The table below lists the transverse speed of sound, bulk modulus, longitudinal speed of sound and mean nearest-neighbour distance of 10 crystals of space group Ima2, all of which I calculated with MACE-MPA-0 in MACE 0.3.16.

| crystal | transverse speed of sound (km/s) | bulk modulus (GPa) | longitudinal speed of sound (km/s) | mean nearest-neighbour distance (Å) |
|---|---|---|---|---|
| GaAlSb2 | 2.3 | 51.57 | 4.261 | 2.68 |
| BaSrI2O | 1.4 | 25.96 | 2.855 | 2.87 |
| FeNiB | 3.9 | 235.05 | 7.115 | 2.13 |
| ZrTaSi | 3.1 | 161.12 | 5.446 | 2.69 |
| TiCoMo | 2.6 | 191.80 | 5.735 | 2.48 |
| TiTaSi | 3.2 | 177.43 | 5.811 | 2.60 |
| CoPtB | 1.9 | 255.80 | 4.841 | 2.16 |
| CoPdB | 2.4 | 208.17 | 5.450 | 2.16 |
| FeCoB | 4.4 | 239.47 | 7.459 | 2.12 |
| CoNiB | 3.6 | 246.32 | 6.922 | 2.12 |

There is a rough trend in the table. The crystals with a higher transverse speed of sound usually also have a higher longitudinal speed of sound. I noticed at least one case that does not fit. With 2.3 km/s, the transverse speed of sound of GaAlSb2 is higher than the 1.9 km/s of CoPtB, but the longitudinal speed of sound of GaAlSb2 is lower, at 4.261 km/s against 4.841 km/s.

I also looked at the series CoNiB 3.6 km/s, CoPdB 2.4 km/s, CoPtB 1.9 km/s. Here a single element is replaced by the next one down its group, and each replacement lowers the transverse speed of sound. I found the highest transverse speed of sound for FeCoB, at 4.4 km/s, while the lowest belongs to BaSrI2O, at 1.4 km/s.